Computed formation energy and volume per atom for crystals of space group P3m1

Below are the formation energy and volume per atom of 18 crystals of space group P3m1, obtained from optB88-vdW calculations in CP2K 2026.2.

| crystal | formation energy (eV/atom) | volume per atom (Å³) |
|---|---|---|
| AlWC2 | 0.1262 | 12.7 |
| Ge2SbAsTe5 | −0.0940 | 30.4 |
| Hf2TiSe3S3 | −1.5626 | 22.8 |
| Hg6Te3Se2S | −0.1436 | 33.6 |
| TiTaCN | −1.0314 | 10.9 |
| InHgPt | −0.1736 | 23.2 |
| Pt4Se5S3 | −0.4278 | 20.8 |
| MoSi3C4 | 0.0164 | 11.1 |
| Hf2MoSnS8 | −1.2080 | 21.6 |
| Si4Ge3Sn | 0.1026 | 23.5 |
| NbMo3Se3S5 | −0.9438 | 19.9 |
| MoSeS | −0.6118 | 19.8 |
| PtTeSe | −0.3297 | 23.9 |
| GeSeS | −0.1985 | 22.1 |
| Cd6Te3Se2S | −0.5706 | 32.5 |
| TaVN2 | −1.2184 | 11.5 |
| TiMoSeS3 | −1.1312 | 19.7 |
| ZnPbS2 | −0.6844 | 27.3 |

Between the formation energy and the volume per atom of these crystals there is no clear connection. The smallest volume per atom, 10.9 Å³, belongs to TiTaCN, and the largest, 33.6 Å³, to Hg6Te3Se2S. Crystals that contain carbon, 3 in number, average 11.6 Å³ in volume per atom, while the remainder average 23.5 Å³. With a formation energy of −1.2080 eV/atom, Hf2MoSnS8 nearly matches TaVN2 at −1.2184 eV/atom, yet the volume per atom differs markedly, 21.6 Å³ against 11.5 Å³.